**Calculated mean nearest-neighbour distance and band gap of sheets that contain zirconium**

The table lists the mean nearest-neighbour distance and band gap of 18 sheets that contain zirconium, calculated with GFN1-xTB in tblite.

\begin{tabular}{lrr}
\hline
crystal & mean nearest-neighbour distance (Å) & band gap (eV) \\
\hline
ZrW2MoSe8 & 2.56 & 0.232 \\
Zr3TiSe8 & 2.60 & 0.000 \\
Zr2TaNbSe4S4 & 2.46 & 0.000 \\
Zr3Se5S & 2.62 & 0.703 \\
Zr2TiSe6 & 2.59 & 0.000 \\
Zr3TiSe4S4 & 2.51 & 0.378 \\
ZrTi2SnSe8 & 2.52 & 0.000 \\
ZrTiSe4 & 2.57 & 0.000 \\
Zr3SnS8 & 2.51 & 0.530 \\
ZrW2MoSe4S4 & 2.48 & 0.194 \\
Zr4SeS7 & 2.55 & 1.024 \\
ZrSe2 & 2.67 & 0.677 \\
ZrPt3Se8 & 2.57 & 0.561 \\
ZrTi2Se6 & 2.53 & 0.000 \\
ZrW2Se3S3 & 2.49 & 0.609 \\
ZrNbWS6 & 2.44 & 0.000 \\
Zr2TiSe3S3 & 2.49 & 0.371 \\
ZrWSe4 & 2.58 & 0.219 \\
\hline
\end{tabular}

Taking the 7 crystals that contain titanium as a group, their mean band gap is 0.107 eV, against 0.432 eV for all others. In this table, the mean nearest-neighbour distance and the band gap are not related in any clear way.